Computed longitudinal speed of sound, transverse speed of sound and band gap for crystals of space group Pc

The table below lists 10 crystals of space group Pc with their longitudinal speed of sound, transverse speed of sound and band gap, all calculated with PBEsol in VASP.

```
crystal,longitudinal speed of sound (km/s),transverse speed of sound (km/s),band gap (eV)
Pt2GeCO2,3.88,2.0,0.60
MgAs3P,4.59,2.6,0.00
LuTaO4,5.13,2.7,3.52
Ta2AsP,5.50,3.1,0.00
Ru2SnSeS2,5.76,3.3,0.00
HfWN2O2,6.02,3.3,0.87
TaNbP2,6.47,3.7,0.00
Zn2GeSnN4,6.48,3.5,0.78
ZrGeO4,7.34,3.8,3.55
TaNbN2,7.70,4.7,0.48
```

I could not find a consistent link between the band gap and the longitudinal speed of sound in these data. Compare LuTaO4 and ZrGeO4: almost equal in band gap (3.52 eV vs. 3.55 eV), yet the longitudinal speed of sound differs clearly (5.13 km/s vs. 7.34 km/s).